For 16 crystals of space group P-6 that contain phosphorus, the volumes per atom given in the table were obtained from PBE calculations performed with VASP. The column of mean atomic masses is derived from the formulas and is not a result of the calculations.

\begin{tabular}{lrr}
\hline
crystal & volume per atom (Å³) & mean atomic mass (u) \\
\hline
Ho2Mn12Sb3P4 & 14.77 & 70.39 \\
Mg3Hg3As2P & 21.69 & 95.06 \\
Ca3Hg3As2P & 24.40 & 100.31 \\
Y2Co3Ni9P7 & 12.25 & 52.37 \\
Hf2Ni12P7 & 11.88 & 60.86 \\
Er2Ni12P7 & 12.29 & 59.79 \\
Sr3Hg3As2P & 26.87 & 116.16 \\
Ge3Sn3P8 & 27.08 & 58.70 \\
Sc2Ni12P7 & 11.94 & 48.15 \\
NdErFe12P7 & 12.16 & 57.07 \\
Ba3Hg3As2P & 29.96 & 132.73 \\
DyLuNi12P7 & 12.28 & 59.93 \\
Cr12AsP6 & 12.22 & 46.56 \\
Nd2Co12P7 & 12.33 & 57.74 \\
Nb2Ni12P7 & 11.66 & 52.71 \\
Zr2Fe12P7 & 11.59 & 50.92 \\
\hline
\end{tabular}

Across the table, the mean atomic mass generally follows the volume per atom: where the volume per atom is larger, the mean atomic mass is usually higher too. For Y2Co3Ni9P7 and Hf2Ni12P7 the tendency does not hold. With 12.25 Å³, the volume per atom of Y2Co3Ni9P7 is larger than the 11.88 Å³ of Hf2Ni12P7, yet its mean atomic mass, 52.37 u, is lower than 60.86 u.